Crystals that contain tungsten: quasiparticle mass enhancement and maximum instantaneous d-shell moment

For 8 crystals that contain tungsten I have put together the quasiparticle mass enhancement and maximum instantaneous d-shell moment below. None of these numbers are measured. They come from PBEsol+DMFT calculations run in w2dynamics 1.1.5 on the bands of Quantum ESPRESSO 7.5. The crystal structures themselves had been relaxed beforehand with a different method, r2SCAN. DMFT describes the paramagnet at 600 K.

```
crystal            mass enhancement  max. instantaneous moment of a d shell (μB)
Pd2W (I4/mmm)                 1.023                                        0.827
ZrTiW2N2 (Amm2)               1.039                                        1.494
NbW (Cmmm)                    1.044                                        1.710
Ti2NbWSi4 (Pmm2)              1.099                                        1.722
Ru3W (P6_3/mmc)               1.141                                        1.547
TiW (Cmmm)                    1.145                                        1.628
Ti2Pd3WGe3 (Amm2)             1.171                                        1.659
Ni2Pt2W (C2/m)                1.245                                        1.035
```

The quasiparticle mass enhancement ranges from 1.023 for Pd2W up to 1.245 for Ni2Pt2W. If you sort the crystals by quasiparticle mass enhancement, the maximum instantaneous d-shell moment jumps around without any clear trend.